**Memo on work function, density of states near the Fermi level and net spin moment per atom of films with (111) faces**

The table below lists the work function, density of states near the Fermi level and net spin moment per atom of 6 films with (111) faces, which I calculated with AM05 in SIESTA. The geometries come from an earlier relaxation with PBEsol.

| crystal | crystal structure | film | work function (eV) | DOS within 0.2 eV of the Fermi level (states/eV per atom) | net moment per atom (μB) |
|---|---|---|---|---|---|
| Fe(111) | bcc | 4.0 Å | 3.5 | 1.15 | 2.63 |
| FeCo(111) | – | 8 Å, Fe at the surface | 4.9 | 1.28 | 2.02 |
| Fe2Ni3Pt3(111) | – | 8 Å, Pt at the surface | 5.3 | 0.81 | 1.07 |
| FeNi3(111) | – | 8 Å, Ni at the surface | 4.8 | 0.84 | 1.18 |
| CoPd(111) | – | 8 Å, Pd at the surface | 5.1 | 0.87 | 0.94 |
| Co(111) | – | 8 Å, Co at the surface | 4.9 | 0.79 | 1.65 |

Sorting the table by net spin moment per atom puts most crystals in roughly the reverse order by work function, so a larger net spin moment per atom usually means a smaller work function. One exception is FeCo(111): its net spin moment per atom is larger than that of FeNi3(111) (2.02 μB against 1.18 μB), yet its work function is larger (4.9 eV against 4.8 eV). No crystal in the table exceeds Fe2Ni3Pt3(111) in work function (5.3 eV), and none falls below Fe(111) (3.5 eV).